Each row of the table is one of 9 crystals of four elements, and the columns give the elastic constant C12, elastic constant C33, elastic constant C13 and mean nearest-neighbour distance. These values were obtained by calculation with SevenNet-l3i5 in SevenNet 0.13.0.

| crystal | structure | C12 (GPa) | C33 (GPa) | C13 (GPa) | mean nearest-neighbour distance (Å) |
|---|---|---|---|---|---|
| ZnCd2Se2S | I-4m2 | 28.95 | 66.76 | 44.39 | 2.540 |
| Li2TaNbS6 | R3 | 38.52 | 80.62 | 32.78 | 2.389 |
| LaAlGa2S6 | P4/mmm | 103.63 | 94.61 | 58.03 | 2.579 |
| Na2SnPbO4 | P-6m2 | 84.31 | 133.78 | 22.63 | 2.193 |
| Nd2Ti2SeO5 | P4/mmm | 132.63 | 174.70 | 60.71 | 2.186 |
| Ba2ScSbO6 | P4/mmm | 70.55 | 203.17 | 66.06 | 2.198 |
| VSiSnC | P3m1 | 121.10 | 292.53 | 123.88 | 2.068 |
| TaNbSi3C5 | P3m1 | 127.69 | 339.79 | 128.70 | 1.951 |
| NbMo3CN3 | P3m1 | 272.85 | 720.42 | 216.59 | 2.193 |

Sort the rows by elastic constant C33 and the mean nearest-neighbour distance mostly drops as you go, so a higher elastic constant C33 usually means a smaller mean nearest-neighbour distance. Not every pair follows this rule. NbMo3CN3 has a higher elastic constant C33 than VSiSnC (720.42 GPa against 292.53 GPa), yet its mean nearest-neighbour distance is larger: 2.193 Å against 2.068 Å. Scanning the mean nearest-neighbour distance column, you will find the largest value for LaAlGa2S6, at 2.579 Å, and the smallest for TaNbSi3C5, at 1.951 Å.